Using UPET at the PET-OMAD-S level, we obtained the formation energy, density and volume per atom of 15 crystals that contain tellurium, as listed below.

```
crystal	structure	formation energy (eV/atom)	density (g/cm³)	volume per atom (Å³)
Te2Se7	P1	-0.0041	5.84	25.54
Cu3Te2	P4mm	-0.0067	7.86	18.84
Ge3SnTe4	Cm	-0.1413	6.44	27.30
Bi3SbTe5Se	Cm	-0.2168	7.56	32.18
HgPb2TeSe2	Immm	-0.3281	8.93	27.90
Al2CdTe4	P-42m	-0.3897	5.07	31.67
Cd5Te3Se2	R3m	-0.4367	5.77	31.74
MgCdHgTe3	Imm2	-0.4396	5.85	34.06
Cd2TeS	Cm	-0.4687	5.47	29.19
Na2Cu2TeSe	P4mm	-0.5032	5.18	20.30
Sc4TeSeC2	R3m	-0.5425	3.94	21.64
MgSnTeSe	P4/mmm	-0.6392	5.58	26.02
Zn5TeSe2S2	Imm2	-0.6527	5.08	22.10
Cs2TeBr6	Fm-3m	-1.2334	4.49	35.83
K3La2YTe6	C2/m	-1.3476	4.73	36.55
```

There is a clear tendency for the formation energy to be higher in crystals whose density is higher. One departure from this trend involves HgPb2TeSe2 and Te2Se7: although the density of HgPb2TeSe2 is higher (8.93 g/cm³ versus 5.84 g/cm³), its formation energy, -0.3281 eV/atom, is lower than that of Te2Se7, -0.0041 eV/atom.